**Volume per atom and density results for crystals that contain vanadium**

This record gives calculated volume per atom and density for 13 crystals that contain vanadium. The calculations were run in CP2K with PBE.

```json
[
  {"crystal": "NbVW2", "structure": "P2/m", "volume per atom (Å³)": 15.9, "density (g/cm³)": 13.3},
  {"crystal": "HfNb2VN4", "structure": "P2/m", "volume per atom (Å³)": 10.5, "density (g/cm³)": 9.3},
  {"crystal": "VW2Si3Ge3", "structure": "Cm", "volume per atom (Å³)": 14.4, "density (g/cm³)": 9.2},
  {"crystal": "HfNbV2N4", "structure": "P-6m2", "volume per atom (Å³)": 10.0, "density (g/cm³)": 8.9},
  {"crystal": "NbVW2Si4Ge4", "structure": "Pmmm", "volume per atom (Å³)": 14.7, "density (g/cm³)": 8.6},
  {"crystal": "VW2Si6", "structure": "Fmmm", "volume per atom (Å³)": 13.4, "density (g/cm³)": 8.1},
  {"crystal": "ZrNb2V3N6", "structure": "P3m1", "volume per atom (Å³)": 10.0, "density (g/cm³)": 7.1},
  {"crystal": "Zr2TaVSi4", "structure": "Pmmm", "volume per atom (Å³)": 16.2, "density (g/cm³)": 6.7},
  {"crystal": "TiNbV2N4", "structure": "P3m1", "volume per atom (Å³)": 11.2, "density (g/cm³)": 5.6},
  {"crystal": "Ti2V2Si3Ge", "structure": "Fmm2", "volume per atom (Å³)": 14.5, "density (g/cm³)": 5.1},
  {"crystal": "VSi2", "structure": "I4/mmm", "volume per atom (Å³)": 12.8, "density (g/cm³)": 4.6},
  {"crystal": "TiVO4", "structure": "Cm", "volume per atom (Å³)": 11.9, "density (g/cm³)": 3.8},
  {"crystal": "NaVO3", "structure": "C2/c", "volume per atom (Å³)": 15.0, "density (g/cm³)": 2.7}
]
```

The volume per atom did not follow the density in any evident way. For reference, density equals mean atomic mass over volume per atom. Taking the mass in u and the volume in Å³, a factor of 1.6605 converted the result to g/cm³. The results said nothing about whether all of these crystals could be made. Several were purely hypothetical.